Computed density and lattice parameter a for crystals of space group P-4m2 that contain selenium

Using CHGNet 0.3.0 in the chgnet package, we computed the density and lattice parameter a of 9 crystals of space group P-4m2 that contain selenium. The table summarizes what came out. The mean atomic mass in the table is not a calculated result. It follows directly from the formula.

```
crystal	density (g/cm³)	mean atomic mass (u)	a (Å)
Cd2TeSe	5.430	107.8	4.511
HgCdSe2	6.445	117.7	4.414
Hg4TeSeS2	7.398	134.1	4.395
Hg2SeS	7.420	128.1	4.332
Cd2SeS	4.986	84.0	4.307
MgHgSe2	5.486	95.7	4.304
ZnCdSe2	5.244	83.9	4.170
Mg2SeS	2.639	39.9	4.152
Zn2SeS	4.606	60.4	3.954
```

The lattice parameter a spans a range from 3.954 Å for Zn2SeS up to 4.511 Å for Cd2TeSe. Sorting by mean atomic mass and by lattice parameter a gives broadly similar orders, since crystals with a higher mean atomic mass tend to have a larger lattice parameter a. A counterexample: Hg4TeSeS2 (mean atomic mass 134.1 u, lattice parameter a 4.395 Å) and Cd2TeSe (mean atomic mass 107.8 u, lattice parameter a 4.511 Å). The mean atomic mass of Hg4TeSeS2 is higher, yet its lattice parameter a is smaller.